### Band gap on the k-point mesh and net spin moment per atom for a set of crystals of space group Im-3m

We report the band gap on the k-point mesh and net spin moment per atom of 11 crystals of space group Im-3m, calculated at the r2SCAN level with VASP 6.6.1. Geometry relaxation had been carried out with PBE+U before these calculations. Zero stands for any gap under 0.1 eV.

```
crystal      gap on the k-point mesh (eV)  net moment per atom (μB)
Mn3AsF12                              0.0                      0.88
Mn3PF12                               0.0                      0.88
AlCo3F12                              0.3                      0.75
Ba4Mn3WO12                            0.0                      0.55
V3SbF12                               0.6                      0.38
Rb4Mn3ZnF12                           2.8                      0.25
K4MgMn3F12                            3.0                      0.25
Rb4MgMn3F12                           3.3                      0.25
Cr3BiF12                              1.8                      0.19
Cr3AsF12                              1.9                      0.19
K4ZnNi3F12                            2.8                      0.10
```

A larger net spin moment per atom mostly goes with a smaller band gap on the k-point mesh, though not in every case. For Rb4Mn3ZnF12 and Cr3BiF12, the trend is reversed: 0.25 μB against 0.19 μB in net spin moment per atom, but 2.8 eV against 1.8 eV in band gap on the k-point mesh, so the band gap on the k-point mesh of Rb4Mn3ZnF12 is larger.